Using VASP 6.6.1 at the PBEsol level, we calculated the heat capacity at 300 K, entropy at 298 K, shear modulus and longitudinal speed of sound of 11 crystals of space group Pm-3m. The values are listed below.

```
crystal  isobaric heat capacity at 300 K (J/(K·mol of atoms))  entropy at 298 K (J/(K·mol of atoms))  shear modulus (GPa)  longitudinal speed of sound (km/s)
RbK3Cl4                                                 25.70                                   43.4                 9.45                                3.69
Mg4Se3S                                                 23.98                                   31.5                46.67                                5.79
RbK3Br4                                                 26.02                                   50.0                 7.75                                2.92
KNa3Br4                                                 26.18                                   46.1                10.45                                3.28
LaY3As4                                                 24.19                                   35.2                50.37                                4.99
Y3InC                                                   22.99                                   33.8                67.37                                5.53
MgNi3B                                                  21.47                                   27.0                52.03                                6.12
RbK3I4                                                  26.21                                   55.1                 5.85                                2.44
CaMg3S4                                                 23.37                                   27.3                49.35                                7.21
Ca3MgS4                                                 23.85                                   29.0                43.31                                6.78
Rb3KCl4                                                 25.86                                   46.4                 8.70                                3.28
```

Of the crystals in the table, CaMg3S4 has the highest longitudinal speed of sound (7.21 km/s) and RbK3I4 the lowest longitudinal speed of sound (2.44 km/s). On the whole, the entropy at 298 K is lower where the longitudinal speed of sound is higher. CaMg3S4 and MgNi3B go against this tendency. The longitudinal speed of sound is higher for CaMg3S4 (7.21 km/s) than for MgNi3B (6.12 km/s), whereas the entropy at 298 K of CaMg3S4, 27.3 J/(K·mol of atoms), is higher than that of MgNi3B, 27.0 J/(K·mol of atoms). The longitudinal speed of sound decreases steadily along the series RbK3Cl4 3.69 km/s, RbK3Br4 2.92 km/s, RbK3I4 2.44 km/s, in which a single element is replaced by the next one down its group.